Using PBE as implemented in VASP, we obtain the transverse speed of sound, Poisson's ratio, band gap and effective hole mass of 9 crystals that contain phosphorus, shown in the table.

```
crystal	structure	transverse speed of sound (km/s)	Poisson's ratio	band gap (eV)	hole mass (mₑ)
Ga4As3P	P-43m	2.99	0.227	0.478	0.1
BeCdSn2P4	I-4	2.94	0.257	0.730	0.2
Sr6BiPN2	Fm-3m	2.84	0.175	0.406	0.2
Ga2InP3	Imm2	3.17	0.245	1.026	0.2
GaBSbP	R3m	3.54	0.200	0.713	0.2
Al3GaIn2P6	P31m	3.42	0.266	1.549	0.3
Al4InAs2P3	R3m	3.45	0.262	1.348	0.3
GaBP2	P3m1	4.62	0.195	0.374	0.3
Li2AsPSe4	P1	1.85	0.212	0.648	0.6
```

A larger band gap largely goes together with a higher Poisson's ratio, though not for every pair of crystals. The tendency does not hold for GaBSbP and Ga4As3P. With a band gap of 0.713 eV, GaBSbP exceeds Ga4As3P (0.478 eV) in this respect, but its Poisson's ratio of 0.200 is lower than that of Ga4As3P, which is 0.227. The 3 crystals that contain indium have a mean Poisson's ratio of 0.258, and the others one of 0.211.

The band gaps obtained with PBE usually fall short of measured values.